## Debye temperature and mean nearest-neighbour distance calculated for crystals that contain oxygen

The table lists the Debye temperature and mean nearest-neighbour distance of 11 crystals that contain oxygen, as calculated with LAK in VASP.

| crystal | structure | elastic Debye temperature (K) | mean nearest-neighbour distance (Å) |
|---|---|---|---|
| KTaO3 | cubic perovskite | 616.9 | 2.17 |
| HfSi2GeO8 | Immm | 744.9 | 1.83 |
| SrTiO3 | cubic perovskite | 679.0 | 2.13 |
| TiSiO4 | F-43m | 517.9 | 1.65 |
| ZrGeO3 | cubic perovskite | 526.0 | 2.25 |
| KNbO3 | R3m | 420.0 | 2.05 |
| NiO | rock salt | 647.5 | 2.12 |
| BeSeO4 | I-4 | 418.3 | 1.63 |
| ZnO | rock salt | 518.0 | 2.16 |
| SnPbO3 | cubic perovskite | 441.8 | 2.22 |
| ZrO2 | fluorite | 631.7 | 2.22 |

Among the crystals listed, HfSi2GeO8 has the highest Debye temperature, at 744.9 K, and BeSeO4 the lowest, at 418.3 K. No systematic connection is found between the mean nearest-neighbour distance and the Debye temperature of the crystals listed.